### Calculated minimum optical phonon frequency, density, maximum zone-centre phonon frequency without LO shift and formation energy for crystals that contain potassium

For 6 crystals that contain potassium, the minimum optical phonon frequency, density, maximum zone-centre phonon frequency without LO shift and formation energy were calculated with PBE using GPAW, and the table gives the results.

| crystal | structure | min. optical phonon at Γ (cm⁻¹) | density (g/cm³) | max. phonon at Γ, no LO shift (cm⁻¹) | formation energy (eV/atom) |
|---|---|---|---|---|---|
| KLiTe2 | P6_3/mmc | -40.78 | 3.5 | 193.8 | -0.691 |
| KBa2PCl2 | P-6m2 | 37.59 | 3.3 | 248.0 | -1.712 |
| K2ReBr3Cl3 | R3m | -35.63 | 3.7 | 312.3 | -1.205 |
| K3P | P6_3/mmc | 57.40 | 1.7 | 165.1 | -0.235 |
| K2LiSb | Cmcm | 57.77 | 2.4 | 439.7 | -0.487 |
| KMgSb | P4/nmm | 74.22 | 3.2 | 260.1 | -0.600 |

At -0.235 eV/atom, the formation energy of K3P is the highest in the set, and at -1.712 eV/atom, that of KBa2PCl2 is the lowest. Where the formation energy is higher, the density is usually lower. KLiTe2 and KBa2PCl2 run against this tendency: KLiTe2 has the higher formation energy (-0.691 eV/atom against -1.712 eV/atom), yet its density is higher, 3.5 g/cm³ against 3.3 g/cm³.

Measured volumes are usually slightly smaller than those from PBE, so its densities run slightly low. The table reports imaginary phonon frequencies as negative numbers. Where one appears, the structure is not stable in this form.